## The lattice parameter a and formation energy of crystals of space group Fm-3m

The following table holds results for 13 crystals of space group Fm-3m, namely their lattice parameter a and formation energy. These were computed with HSE06 in the unnamed plane-wave code.

```
crystal    a (Å)  formation energy (eV/atom)
Ca2SiGeO6  7.295                       -2.58
BaMnF6     8.773                       -3.12
Ba2LiRuO6  8.038                       -1.77
In2Ni6C    7.522                       -0.12
Cu7Pd      7.353                       -0.08
CaHfF6     8.534                       -4.05
KBaHf2O6   8.331                       -2.92
Sr2TiRuO6  7.800                       -2.57
Ca2AlRuO6  7.557                       -2.37
InPd7      7.900                       -0.33
Sr2ZrPdO6  8.012                       -2.43
InPt7      7.932                       -0.26
SrMnF6     8.425                       -3.11
```

In this table, a larger lattice parameter a mostly goes along with a lower formation energy. This does not hold for InPt7 and Ca2SiGeO6. Although InPt7 has the larger lattice parameter a of the two (7.932 Å against 7.295 Å), its formation energy is higher, at -0.26 eV/atom against -2.58 eV/atom. A further exception concerns Ba2LiRuO6 and Sr2TiRuO6. Ba2LiRuO6 has the larger lattice parameter a of the two (8.038 Å against 7.800 Å), yet its formation energy of -1.77 eV/atom is higher than the -2.57 eV/atom of Sr2TiRuO6.